Calculated density, minimum direct gap and effective electron mass of crystals of four elements

Calculated values (r2SCAN, GPAW) of the density, minimum direct gap and effective electron mass are listed for 9 crystals of four elements. Some of these crystals exist only on paper, and calculations of this kind do not show which of them can be made.

```
crystal,density (g/cm³),minimum direct gap (eV),electron mass (mₑ)
ZnInAsSe (R3m),5.39,0.6,0.1
Cs2SnPbBr6 (Fm-3m),4.38,1.3,0.2
HfTiSn2S8 (C2/m),4.38,0.5,0.3
Sr4MgZnN4 (Cmmm),4.20,0.5,0.3
ZrSnPb2O6 (Fm-3m),8.63,3.0,0.3
AlB2SbP2 (P3m1),3.83,0.8,0.3
Sr2HfSnO6 (Fm-3m),6.92,4.9,0.4
HfTiPb2O6 (Fm-3m),9.32,2.9,0.9
ZrAl2PbO6 (R32),7.08,3.0,1.3
```

HfTiPb2O6 has the highest density in the table, 9.32 g/cm³, and AlB2SbP2 the lowest, 3.83 g/cm³. The minimum direct gap tends to be larger where the density is higher. An exception: the density of HfTiPb2O6 is higher than that of Sr2HfSnO6 (9.32 g/cm³ against 6.92 g/cm³), but its minimum direct gap is smaller (2.9 eV against 4.9 eV). HfTiSn2S8 and AlB2SbP2 also depart from the tendency: the density of HfTiSn2S8, 4.38 g/cm³, is higher than that of AlB2SbP2, 3.83 g/cm³, but the minimum direct gap of HfTiSn2S8, 0.5 eV, is smaller than that of AlB2SbP2, 0.8 eV. For the 4 crystals that contain oxygen, the density averages 7.99 g/cm³. For the remaining crystals it averages 4.44 g/cm³.